Listed here are 11 films that contain gold together with their surface energy and mean nearest-neighbour distance. The calculations used SevenNet-0 as implemented in SevenNet 0.13.0.

```
crystal            crystal structure    film  surface energy (J/m²)  mean nearest-neighbour distance (Å)
Ba2AgAuBi2(11-20)              P-6m2   7.5 Å                    0.4                                3.024
Zr5HfAgAu2(100)                 Fmm2   9.2 Å                    1.3                                2.956
AgAu(11-20)                     R-3m   5.8 Å                    0.9                                2.810
AuPtSn8(010)                    C222   5.9 Å                    0.2                                2.807
TiAg2Au(110)                  P4/mmm   7.1 Å                    0.8                                2.800
In2CuAu3(110)                   P4mm   5.0 Å                    0.3                                2.779
Nb2Au3(110)                   I4/mmm   4.1 Å                    1.2                                2.764
ZnGaAu(10-10)                  P-62m  18.8 Å                    0.6                                2.676
Li2GaAu(110)                   F-43m   8.7 Å                    0.6                                2.631
ScAuGe(11-20)                 P6_3mc   8.7 Å                    0.9                                2.629
AlAuTe2(11-20)                   R3m   6.7 Å                    0.1                                2.628
```

At the top of the range in surface energy stands Zr5HfAgAu2(100) with 1.3 J/m². At the bottom stands AlAuTe2(11-20) with 0.1 J/m². Mean nearest-neighbour distance does not follow surface energy in any clear way here.